Mean nearest-neighbour distance and density of crystals of space group P6_3/mcm: calculated values

The following table gives calculated values of the mean nearest-neighbour distance and density for 17 crystals of space group P6_3/mcm. All calculations were carried out with MACE-MPA-0 in MACE 0.3.16.

\begin{tabular}{lrr}
\hline
crystal & mean nearest-neighbour distance (Å) & density (g/cm³) \\
\hline
Cs2CO3 & 1.942 & 4.146 \\
Ti5Ga4 & 2.644 & 5.951 \\
Zr5Bi3As & 2.900 & 9.546 \\
Ba3P & 3.138 & 3.289 \\
Zr3Ti2Si3 & 2.712 & 5.373 \\
Mo5Si3 & 2.521 & 8.090 \\
Hf3Ta2Al3 & 2.771 & 10.879 \\
Sc5FeSb3 & 2.798 & 5.550 \\
Zr5CuPb3 & 2.881 & 9.442 \\
Zr5CdPb3 & 2.985 & 9.495 \\
La5Ge3 & 3.130 & 6.329 \\
Ta5Si3 & 2.599 & 12.863 \\
Nb5P6 & 2.477 & 5.998 \\
In2CO3 & 1.828 & 4.838 \\
Y5Si3C & 2.776 & 4.542 \\
La5Pb3 & 3.331 & 7.833 \\
Hf3Nb2Al3 & 2.777 & 8.868 \\
\hline
\end{tabular}

Of all the crystals listed, La5Pb3 had the largest mean nearest-neighbour distance and In2CO3 the smallest. In this table, knowing the mean nearest-neighbour distance of a crystal said little about its density. The crystals Hf3Ta2Al3 and Y5Si3C had nearly the same mean nearest-neighbour distance, 2.771 Å and 2.776 Å, but clearly different values of the density: 10.879 g/cm³ and 4.542 g/cm³.